Each row is one of 9 single layers, with its density of states near the Fermi level and work function as calculated with LDA in Quantum ESPRESSO 7.5. For the structures, we used ones already relaxed with PBEsol, a separate method from the one used here.

```
crystal,DOS within 0.2 eV of the Fermi level (states/eV per atom),work function (eV)
VMoTe4,0.7,5.146
TiSeS,0.3,5.665
ReMoTe4,0.4,4.620
VMoS4,0.5,6.180
Nb2Te3Se,0.9,5.298
ZrVS4,0.6,5.918
VMoSe4,0.6,5.656
NbWTe4,0.7,5.172
ReMoSe4,0.4,4.548
```

Of all the crystals here, Nb2Te3Se gives the highest density of states near the Fermi level, 0.9 states/eV per atom, and TiSeS the lowest density of states near the Fermi level, 0.3 states/eV per atom. Here the work function doesn't say much about the density of states near the Fermi level, and the two don't line up in any clear way. Averaging the density of states near the Fermi level over the 4 crystals that contain tellurium gives 0.7 states/eV per atom. Over the others it gives 0.5 states/eV per atom.